Each of the 20 point defects in crystals that contain oxygen in this table has its distance to the site's neighbours and gap between filled and empty levels given, calculated with r2SCAN+rVV10 in the unnamed plane-wave code.

```
crystal     crystal structure                             defect  mean distance to neighbours (Å)  gap between filled and empty levels (eV)
GeO2                     Pbcn         Li-doped, cell of 24 atoms                             1.99                                     0.000
SiO2                    I-42d         Sb-doped, cell of 48 atoms                             1.98                                     0.827
Mg2GeO4                spinel         Cd-doped, cell of 56 atoms                             2.22                                     3.568
NiMoO4                   P2/c         Ga-doped, cell of 24 atoms                             1.98                                     0.000
ZnH2O2                      –  Ni-doped, sheet, cell of 45 atoms                             2.06                                     2.245
Sr4SnO6                  R-3c         Pb-doped, cell of 44 atoms                             2.19                                     3.162
ScAlGaInO6                 R3         Cd-doped, cell of 40 atoms                             2.20                                     0.000
ZnAlGaO4                 Imma         Au-doped, cell of 28 atoms                             2.12                                     0.000
LiNbO2               P6_3/mmc         Se-doped, cell of 32 atoms                             2.38                                     1.717
Sc2Ge2O7                 C2/m         Se-doped, cell of 33 atoms                             2.22                                     3.733
SrSc2O4                  Cmcm         Bi-doped, cell of 42 atoms                             2.33                                     2.449
MgAl2O4                  Cmcm                             2.5% S                             2.19                                     5.472
PbO                    P6_3mc         Bi-doped, cell of 32 atoms                             2.20                                     0.000
TiNiO3                    R-3                           12.5% Fe                             2.07                                     0.369
YScSi2O7                   C2         Ga-doped, cell of 33 atoms                             1.82                                     0.488
LiNbO3                    R3c                           12.5% Si                             1.81                                     0.077
CaV2O5                   Pmmn          N-doped, cell of 32 atoms                             1.59                                     0.722
SrTiO3                    R3m         Bi-doped, cell of 35 atoms                             2.14                                     0.400
Ba3SnO                  Pm-3m          N-doped, cell of 40 atoms                             2.68                                     0.000
Ga2O3                    C2/m                           12.5% Ni                             1.97                                     0.507
```

The distance to the site's neighbours ranges from 1.59 Å for N-doped CaV2O5 up to 2.68 Å for N-doped Ba3SnO. In this table the gap between filled and empty levels and the distance to the site's neighbours show no clear relation.